The table lists maximum shift of a host atom and defect formation energy for 12 boron interstitials. All values were calculated with r2SCAN in VASP 6.6.1.

```
crystal,crystal structure,defect,max. shift of a host atom (Å),defect formation energy (eV)
Al9CuAg2,P4/mmm,"B interstitial, cell of 25 atoms",0.122,0.6
YPtBi,half-Heusler,"B interstitial, cell of 25 atoms",0.074,3.9
YB2C2,P4/mbm,"B interstitial, cell of 41 atoms",0.170,2.5
GaBSb2,P-4m2,"B interstitial, cell of 33 atoms",0.762,2.0
ZrMo2,cubic Laves,"B interstitial, cell of 25 atoms",0.605,1.3
BiAs,R3m,"B interstitial, cell of 33 atoms",1.042,2.9
W,bcc,"B interstitial, cell of 33 atoms",0.377,2.4
Ba3NaN,P6_3/mmc,"B interstitial, cell of 31 atoms",1.076,0.4
B5As2P3,R3m,"B interstitial, cell of 41 atoms",0.775,5.2
TiTaCN,R3m,"B interstitial, cell of 29 atoms",0.591,3.8
SiP2,Pa-3,"B interstitial, cell of 25 atoms",0.792,1.6
HfTiMo2N2,Pm,"B interstitial, cell of 25 atoms",0.151,0.6
```

The maximum shift of a host atom does not follow the defect formation energy in any clear way here. The maximum shift of a host atom ranges from 0.074 Å for the B interstitial in YPtBi to 1.076 Å for the B interstitial in Ba3NaN.